What you see in the table are the band gap and formation energy of 11 crystals that contain sulfur, calculated with PBE using VASP. Unlike the other columns, the mean atomic mass is fixed by the formula alone.

| crystal | structure | band gap (eV) | formation energy (eV/atom) | mean atomic mass (u) |
|---|---|---|---|---|
| Cs2TaVS6 | Fm-3m | 0.00 | -0.79 | 69.0 |
| GaInS3 | P6_3/mmc | 0.00 | -0.46 | 56.1 |
| Hf3P2S3 | P-62m | 0.00 | -1.13 | 86.7 |
| RbS4I | F-43m | 0.00 | 0.35 | 56.8 |
| Cd5Se2S3 | R-3m | 0.00 | -0.48 | 81.6 |
| MgCdSn2PbS5 | Amm2 | 0.00 | -0.60 | 74.2 |
| HfTi2VS8 | P2 | 0.00 | -1.06 | 48.5 |
| MnZnCo4S8 | F-43m | 0.22 | -0.50 | 43.8 |
| Pb4Te2SeS | Fmmm | 0.44 | -0.46 | 149.4 |
| Al4Te2SeS | Pm | 1.48 | -0.49 | 59.3 |
| MgZn3S4 | P3m1 | 2.18 | -0.95 | 43.6 |

Knowing the formation energy of a crystal here doesn't let you guess its mean atomic mass. There is no clear pattern between them. The formation energy spans from -1.13 eV/atom for Hf3P2S3 up to 0.35 eV/atom for RbS4I. As a rule, band gaps from PBE are smaller than measured ones. One caution: from calculations like these we cannot tell whether all of these crystals can be made, and some of them exist only on paper.